Listed here are 9 films with (100) faces that contain silicon together with their density of states near the Fermi level and work function, which were obtained from r2SCAN calculations in VASP 6.6.1. The geometries used here come from an earlier relaxation with PBEsol.

<table>
<tr><th>crystal</th><th>crystal structure</th><th>film</th><th>DOS within 0.2 eV of the Fermi level (states/eV per atom)</th><th>work function (eV)</th></tr>
<tr><td>IrSi(100)</td><td>Pnma</td><td>5.5 Å</td><td>0.7</td><td>5.2</td></tr>
<tr><td>Pd2SiGe(100)</td><td>Pmn2_1</td><td>3.4 Å</td><td>0.4</td><td>4.8</td></tr>
<tr><td>NiSi(100)</td><td>Pmmn</td><td>10.4 Å</td><td>0.4</td><td>4.7</td></tr>
<tr><td>CoPdSi2(100)</td><td>P2_1</td><td>9.2 Å</td><td>0.4</td><td>4.6</td></tr>
<tr><td>TiPdSi2(100)</td><td>Pmn2_1</td><td>3.9 Å</td><td>0.6</td><td>4.6</td></tr>
<tr><td>TiNbSi4(100)</td><td>Pmma</td><td>3.6 Å</td><td>0.6</td><td>4.4</td></tr>
<tr><td>NbSiAs(100)</td><td>P4/nmm</td><td>13.9 Å</td><td>0.3</td><td>4.4</td></tr>
<tr><td>CaSi(100)</td><td>Cmcm</td><td>4.5 Å</td><td>1.0</td><td>3.2</td></tr>
<tr><td>ScHf3Si4(100)</td><td>–</td><td>14 Å, Sc at the surface</td><td>0.4</td><td>2.2</td></tr>
</table>

With 5.2 eV, IrSi(100) shows the largest work function in the table, while the smallest work function, 2.2 eV, belongs to ScHf3Si4(100). Comparing the density of states near the Fermi level with the work function across the table reveals no systematic trend.